Computed mean nearest-neighbour distance, maximum zone-centre phonon frequency without LO shift, Debye temperature and Young's modulus for crystals that contain sulfur

The following table gives calculated values for 11 crystals that contain sulfur. The mean nearest-neighbour distance, maximum zone-centre phonon frequency without LO shift, Debye temperature and Young's modulus were computed with PET-OMat-S, and all runs were performed with UPET.

```
crystal,structure,mean nearest-neighbour distance (Å),"max. phonon at Γ, no LO shift (cm⁻¹)",elastic Debye temperature (K),Young's modulus (GPa)
Ga4TeSeS2,Pm,2.4144,340.9,196.34,34.6
Mg5Te4S,R3m,2.7058,353.6,197.61,32.6
MgCd3HgS5,R3m,2.5408,350.0,219.95,47.4
In2SeS2,C2,2.6168,300.5,223.88,52.1
Zn2SnS3,P-3m1,2.6317,257.7,296.07,74.3
Al2TeS,P4/mmm,2.7907,280.0,303.72,68.9
MoSnS4,Cmmm,2.4514,338.2,309.50,77.6
W2TeS6O3,Cmmm,2.1654,616.5,366.96,109.5
Al2NiS4,C2/m,2.3813,398.9,414.45,90.6
Ga2CS,P3m1,2.0885,590.5,424.14,122.0
Mg5SeS4,C2/m,2.5989,307.2,506.08,119.1
```

Among all entries, the mean nearest-neighbour distance is largest for Al2TeS, with 2.7907 Å, and smallest for Ga2CS, with 2.0885 Å. On the whole, maximum zone-centre phonon frequency without LO shift and mean nearest-neighbour distance move in opposite directions across the table, although individual crystals depart from this. This does not hold for Mg5Te4S and MoSnS4. The maximum zone-centre phonon frequency without LO shift is 353.6 cm⁻¹ for Mg5Te4S and 338.2 cm⁻¹ for MoSnS4, while the mean nearest-neighbour distance is 2.7058 Å and 2.4514 Å, so the mean nearest-neighbour distance of Mg5Te4S is larger.